### Effective hole mass and effective electron mass of crystals of three elements

Below are the effective hole mass and effective electron mass of 13 crystals of three elements. They were calculated with PBEsol. The program was CP2K. The structures used here were not relaxed with the same method. Their relaxation had been done with r2SCAN. The formula of each crystal gives its mean atomic mass. No calculation is involved in that value.

| crystal | mean atomic mass (u) | hole mass (mₑ) | electron mass (mₑ) |
|---|---|---|---|
| Si2Ge3Sn (Cc) | 65 | 0.10 | 0.26 |
| Y5GaN6 (Amm2) | 50 | 0.33 | 0.28 |
| TiCdN2 (P3m1) | 47 | 0.36 | 0.26 |
| Cs3AuGe4 (Pmmn) | 111 | 0.40 | 0.78 |
| CsBaI3 (Pnma) | 130 | 0.97 | 0.29 |
| BaTiO3 (cubic perovskite) | 47 | 1.06 | 0.54 |
| ZrGe2O6 (Immm) | 37 | 1.61 | 0.24 |
| Ti2Si3C5 (P3m1) | 24 | 1.68 | 0.67 |
| ZrHfO4 (Pc) | 56 | 1.74 | 1.85 |
| ZrHf3O8 (P2/m) | 63 | 1.83 | 0.90 |
| Mn3WO6 (R-3) | 44 | 2.12 | 1.62 |
| CaTeO4 (Cmcm) | 39 | 2.83 | 0.48 |
| MoSnO5 (Pmc2_1) | 42 | 4.11 | 1.70 |

The effective hole mass ranges from 0.10 mₑ for Si2Ge3Sn to 4.11 mₑ for MoSnO5. As a rule, a larger effective hole mass goes with a larger effective electron mass in this table. ZrGe2O6 and Y5GaN6 form an exception. ZrGe2O6 has the larger effective hole mass of the two, with 1.61 mₑ against 0.33 mₑ. Its effective electron mass, however, is smaller, with 0.24 mₑ against 0.28 mₑ. Another counterexample involves CaTeO4 and Cs3AuGe4. Of the two, CaTeO4 has the larger effective hole mass: 2.83 mₑ, while Cs3AuGe4 has 0.40 mₑ. Still, CaTeO4 has an effective electron mass of 0.48 mₑ, which is smaller than the 0.78 mₑ of Cs3AuGe4.